# Computed Fermi velocity and volume per atom of crystals that contain tin

For 7 crystals that contain tin, the Fermi velocity and volume per atom were calculated with r2SCAN, using the unnamed code, and are given in the following table.

| crystal | mean Fermi velocity (×10⁵ m/s) | volume per atom (Å³) |
|---|---|---|
| Ti2ZnSn (Pmmm) | 3.559 | 17.1 |
| Ni2AgSn (Heusler) | 6.665 | 14.3 |
| LiCdAuSn (F-43m) | 10.823 | 19.2 |
| HgSnPb2 (Cm) | 10.254 | 28.7 |
| Sn2C (antifluorite) | 7.891 | 21.0 |
| SnAs (I4mm) | 14.003 | 24.9 |
| Ni2AuSn (P4/mmm) | 4.061 | 14.5 |

The volume per atom ranges from 14.3 Å³ for Ni2AgSn to 28.7 Å³ for HgSnPb2. A higher Fermi velocity goes, as a rule, with a larger volume per atom. A counterexample is provided by Ni2AgSn and Ti2ZnSn. The Fermi velocity is 6.665 ×10⁵ m/s for Ni2AgSn and 3.559 ×10⁵ m/s for Ti2ZnSn, so that of Ni2AgSn is higher. The volume per atom is 14.3 Å³ for Ni2AgSn and 17.1 Å³ for Ti2ZnSn, so that of Ni2AgSn is smaller.